For 10 crystals of space group P-43m I ran CHGNet 0.3.0 calculations in the chgnet package to get the density and volume per atom. The values are in the table. I took the mean atomic mass from the formula, not from the calculations.

```
crystal   density (g/cm³)  volume per atom (Å³)  mean atomic mass (u)
Si3Ge4Sn            4.303                 23.80                    62
In4SbAs3            5.368                 31.16                   101
Ge5Sn3              5.205                 28.68                    90
Si7C                2.513                 17.23                    26
AlIn3As4            4.989                 27.92                    84
Hf3GeO8             9.390                 10.85                    61
Ga4PN3              5.111                 14.29                    44
MgCu3O4             4.886                 11.85                    35
Ga4P3N              4.374                 18.31                    48
Ga3AlAs4            4.697                 23.68                    67
```

The volume per atom runs from 10.85 Å³ for Hf3GeO8 up to 31.16 Å³ for In4SbAs3. As a rough rule, a higher mean atomic mass comes with a larger volume per atom in these crystals. One exception is Hf3GeO8: its mean atomic mass is higher than that of Si7C (61 u against 26 u), yet its volume per atom is smaller (10.85 Å³ against 17.23 Å³). The mean atomic mass hardly separates Si3Ge4Sn from Hf3GeO8 (62 u against 61 u), while the volume per atom does: 23.80 Å³ against 10.85 Å³. Mean volume per atom: 27.59 Å³ over the 3 crystals that contain arsenic, 17.86 Å³ over all others.